### Density and volume per atom in crystals that contain tin

This table covers 14 crystals that contain tin. It gives their density and volume per atom, calculated with SCAN. The program was VASP 6.6.1. The mean atomic mass is taken directly from the formula.

```
crystal                mean atomic mass (u)  density (g/cm³)  volume per atom (Å³)
InHgSnO4 (Pmc2_1)                      71.2              8.6                  13.8
GeSnPb6 (P-42m)                       179.3              7.9                  37.8
Sn2Pb3Se5 (C2/m)                      125.4              7.4                  28.3
BaSnO3 (Imma)                          60.8              7.2                  14.1
Ba2TiSnO6 (P4/mmm)                     53.7              6.7                  13.4
CaSn3 (Cu3Au type)                     99.1              6.3                  26.3
Sn5C (P3m1)                           100.9              5.9                  28.6
GeSn (P3m1)                            95.7              5.5                  28.9
SiSn7 (P3m1)                          107.4              5.4                  33.1
LiInSn (half-Heusler)                  80.2              5.4                  24.9
MgSnN2 (P3m1)                          42.8              5.1                  14.0
SiGeSn (P3m1)                          73.1              4.7                  25.7
BaSnS3 (Imma)                          70.4              4.6                  25.4
LiMgSn (half-Heusler)                  50.0              3.8                  21.6
```

As a rule, the mean atomic mass is higher where the volume per atom is larger. The rule is not strict. Compare LiMgSn and InHgSnO4. The volume per atom of LiMgSn is larger: 21.6 Å³ against 13.8 Å³. But its mean atomic mass is lower: 50.0 u against 71.2 u. GeSn and Sn2Pb3Se5 form a further exception. With 28.9 Å³, GeSn has a larger volume per atom than Sn2Pb3Se5 with 28.3 Å³. But the mean atomic mass of GeSn is lower: 95.7 u for GeSn, 125.4 u for Sn2Pb3Se5. Split the table. The 3 crystals that contain oxygen average 13.8 Å³ in volume per atom. The others average 26.8 Å³.